Using UPET 0.3.1 with PET-OMAD-S, the volume per atom, density and minimum optical phonon frequency were calculated for 8 crystals of space group R3m. The table shows the results. Unlike the other columns, the mean atomic mass is not calculated but taken from the formula.

```
crystal       volume per atom (Å³)  density (g/cm³)  mean atomic mass (u)  min. optical phonon at Γ (cm⁻¹)
SiSn2C5                     12.220             5.53                    41                               67
Al2CS                       15.312             2.66                    25                              148
LiGaSe2                     22.914             4.25                    59                               53
CdGeAsP                     24.181             4.99                    73                               45
GaIn3SbP3                   26.066             5.01                    79                               53
Ga2In3Sb3As2                29.771             5.57                   100                               27
Ga4In3Sb7                   31.122             5.62                   105                               22
GaInSb2                     31.582             5.63                   107                               38
```

At the top of the range of minimum optical phonon frequency is Al2CS with 148 cm⁻¹. At the bottom is Ga4In3Sb7 with 22 cm⁻¹. On the whole, the mean atomic mass is lower where the minimum optical phonon frequency is higher. GaIn3SbP3 goes against this tendency. Its minimum optical phonon frequency is higher than that of CdGeAsP (53 cm⁻¹ against 45 cm⁻¹), yet its mean atomic mass, 79 u, is higher than the 73 u of CdGeAsP. Averaged over the 5 crystals that contain gallium, the minimum optical phonon frequency is 39 cm⁻¹, compared with 87 cm⁻¹ for the rest.